The table lists the density, bulk modulus and Young's modulus of 16 crystals of space group Amm2. We calculate all values with MACE-MPA-0 in MACE.

```
crystal        density (g/cm³)  bulk modulus (GPa)  Young's modulus (GPa)
Mn3CuAu2Sn2              10.56                  81                   68.3
Ta3Nb3Zn4                10.76                 160                  126.1
Mg2Cd2SeS3                3.63                  50                   41.8
Zr2AlIn2CdNi4             7.74                 105                   94.1
YTi2CoH6                  4.82                 111                  119.5
Y2Mn2AlSb                 5.63                  53                   84.4
RuMoSi2Ge2                7.86                 158                  232.8
ZnCdSn4O10                5.98                 131                  119.4
NiPd5Si3                  8.88                 165                  110.0
Li4Ru3MoP4                4.86                  67                   80.9
Ni5CuSb2                  9.46                 146                  135.8
MnFeNi2PdPt3             13.72                 199                  222.9
Co3Pd2MoSi3               8.49                 207                  212.6
NiPd5Ge3                  9.97                 149                  108.6
Pd5PtGe3                 11.20                 160                  118.7
Al4SbP3                   2.97                  84                   98.9
```

MnFeNi2PdPt3 has the highest density in the table (13.72 g/cm³), and Al4SbP3 has the lowest density (2.97 g/cm³). Most crystals follow one pattern here: the higher the density, the higher the bulk modulus. Mn3CuAu2Sn2 does not follow this trend. Its density is higher than that of RuMoSi2Ge2 (10.56 g/cm³ against 7.86 g/cm³), but its bulk modulus is lower (81 GPa against 158 GPa). The same happens with Ta3Nb3Zn4 and Co3Pd2MoSi3. Ta3Nb3Zn4 has the higher density, at 10.76 g/cm³ compared with 8.49 g/cm³ for Co3Pd2MoSi3, but its bulk modulus is lower, at 160 GPa against 207 GPa.